The following table gives minimum optical phonon frequency, maximum zone-centre phonon frequency without LO shift and mean nearest-neighbour distance for 12 crystals of three elements. Each value is a calculated one. The method is SevenNet-0, and the program is SevenNet.

| crystal | structure | min. optical phonon at Γ (cm⁻¹) | max. phonon at Γ, no LO shift (cm⁻¹) | mean nearest-neighbour distance (Å) |
|---|---|---|---|---|
| GaPO4 | I-4 | 123.19 | 1002.2 | 1.595 |
| MgTiB4 | Pmmm | 214.37 | 842.0 | 1.975 |
| SbAsO4 | Pnna | −68.77 | 790.1 | 1.923 |
| Al4InN5 | R3m | 83.52 | 783.3 | 1.918 |
| InCuO | Aem2 | −32.33 | 674.3 | 1.998 |
| Ta2VN3 | P-62m | 59.69 | 621.7 | 2.010 |
| CuRhO2 | R-3m | 96.96 | 586.8 | 1.906 |
| Nb4CN2 | I4/mmm | 49.27 | 567.3 | 2.188 |
| K3CeF6 | Fm-3m | −92.75 | 444.4 | 2.536 |
| FeNi2Pt | R-3m | 60.41 | 311.2 | 2.540 |
| Cu2PtRh | C2/m | 101.80 | 243.7 | 2.650 |
| FeSiGe | Ima2 | −80.64 | 206.1 | 2.403 |

The maximum zone-centre phonon frequency without LO shift is highest for GaPO4, at 1002.2 cm⁻¹. It is lowest for FeSiGe, at 206.1 cm⁻¹. Crystals with a larger mean nearest-neighbour distance mostly have a lower maximum zone-centre phonon frequency without LO shift. MgTiB4 and CuRhO2 go against this trend. MgTiB4 has the larger mean nearest-neighbour distance of the two, 1.975 Å against 1.906 Å. Yet its maximum zone-centre phonon frequency without LO shift is higher: 842.0 cm⁻¹ against 586.8 cm⁻¹. A mean maximum zone-centre phonon frequency without LO shift of 763.4 cm⁻¹ holds for the 4 crystals that contain oxygen. The other crystals have a mean maximum zone-centre phonon frequency without LO shift of 502.5 cm⁻¹.

The table lists imaginary frequencies as negative numbers. Any such mode means the structure is not stable as given.